**Results for crystals of space group P-43m: mean nearest-neighbour distance and band gap**

The following table holds calculated values of the mean nearest-neighbour distance and band gap for 13 crystals of space group P-43m. The calculations were done with LDA in Quantum ESPRESSO 7.5. No calculation was needed for the mean atomic mass, since it follows from the formula.

| crystal | mean nearest-neighbour distance (Å) | band gap (eV) | mean atomic mass (u) |
|---|---|---|---|
| BeCd3Te4 | 2.56 | 1.25 | 107.08 |
| CdHg3S4 | 2.51 | 0.00 | 105.30 |
| Ba4GeBr4 | 3.16 | 0.00 | 104.62 |
| GaIn3As4 | 2.51 | 0.00 | 89.23 |
| Ca4GeBr4 | 2.86 | 0.34 | 61.40 |
| Mn4N | 1.77 | 0.00 | 46.75 |
| Al4As3N | 2.15 | 0.00 | 43.34 |
| ScGa3N4 | 1.96 | 2.55 | 38.77 |
| Al3BP4 | 2.15 | 1.05 | 26.96 |
| ScAl3N4 | 1.91 | 3.20 | 22.74 |
| ScB3N4 | 1.68 | 2.78 | 16.68 |
| AlB3N4 | 1.63 | 3.48 | 14.43 |
| NaLi7O4 | 1.98 | 4.92 | 11.30 |

Of all crystals listed, Ba4GeBr4 has the largest mean nearest-neighbour distance, at 3.16 Å, and AlB3N4 the smallest, at 1.63 Å. The mean atomic mass and the mean nearest-neighbour distance broadly rise together: the crystals with a higher mean atomic mass mostly have a larger mean nearest-neighbour distance. An exception is seen with Mn4N and Al3BP4: Mn4N has the higher mean atomic mass (46.75 u against 26.96 u), yet its mean nearest-neighbour distance (1.77 Å) is smaller than that of Al3BP4 (2.15 Å).